This table covers 9 crystals of space group P6_3mc that contain sulfur. For each of them it gives the band gap and mean nearest-neighbour distance. The values come from r2SCAN+D3(BJ)-ATM calculations run in the unnamed plane-wave code.

```
crystal  band gap (eV)  mean nearest-neighbour distance (Å)
MgS                4.2                                 2.44
ZnS                2.8                                 2.32
GaS                1.9                                 2.33
AlS                1.8                                 2.31
InS                1.3                                 2.52
WSeS               1.1                                 2.45
MoSeS              1.0                                 2.45
ZnIn2S4            0.5                                 2.44
CuS                0.0                                 2.23
```

The largest mean nearest-neighbour distance in the table belongs to InS, with 2.52 Å. The smallest belongs to CuS, with 2.23 Å. In this table, the mean nearest-neighbour distance does not follow the band gap in any clear way. The series AlS 2.31 Å, GaS 2.33 Å, InS 2.52 Å differs in one element only. That element moves down its group, and the mean nearest-neighbour distance grows with each step.